This table gives ionisation energy, mean nearest-neighbour distance and electron affinity for 10 films with (111) faces. The values are not measured. They were calculated with LDA, using GPAW 26.7.0.

| crystal | crystal structure | film | ionisation energy (eV) | mean nearest-neighbour distance (Å) | electron affinity (eV) |
|---|---|---|---|---|---|
| CsLiGeCl6(111) | – | 11 Å, Li at the surface | 7.8 | 2.43 | 6.087 |
| K2Se(111) | antifluorite | 12.9 Å | 3.6 | 3.22 | 1.565 |
| Cs2SnCl6(111) | Fm-3m | 11.5 Å | 7.0 | 2.67 | 4.371 |
| K2S(111) | antifluorite | 8.3 Å | 3.5 | 3.11 | 1.364 |
| SnF2(111) | fluorite | 16.7 Å | 5.6 | 2.32 | 2.600 |
| Li3Sb(111) | Cu3Au type | 4.7 Å | 4.4 | 2.78 | 4.302 |
| CsCuGeCl6(111) | – | 11 Å, Cu at the surface | 6.9 | 2.31 | 6.868 |
| Cs2GeCl6(111) | Fm-3m | 17.1 Å | 6.7 | 2.56 | 4.694 |
| CsAgGeCl6(111) | – | 11 Å, Ag at the surface | 7.4 | 2.43 | 6.009 |
| Cs2TeCl6(111) | Fm-3m | 11.6 Å | 6.1 | 2.74 | 3.687 |

Among these crystals, the mean nearest-neighbour distance ranges from 2.31 Å for CsCuGeCl6(111) to 3.22 Å for K2Se(111). When the crystals are compared by electron affinity, those with a larger electron affinity mostly have a smaller mean nearest-neighbour distance. Cs2SnCl6(111) and SnF2(111) do not follow this tendency. Cs2SnCl6(111) has the larger electron affinity (4.371 eV against 2.600 eV), but its mean nearest-neighbour distance is larger (2.67 Å against 2.32 Å).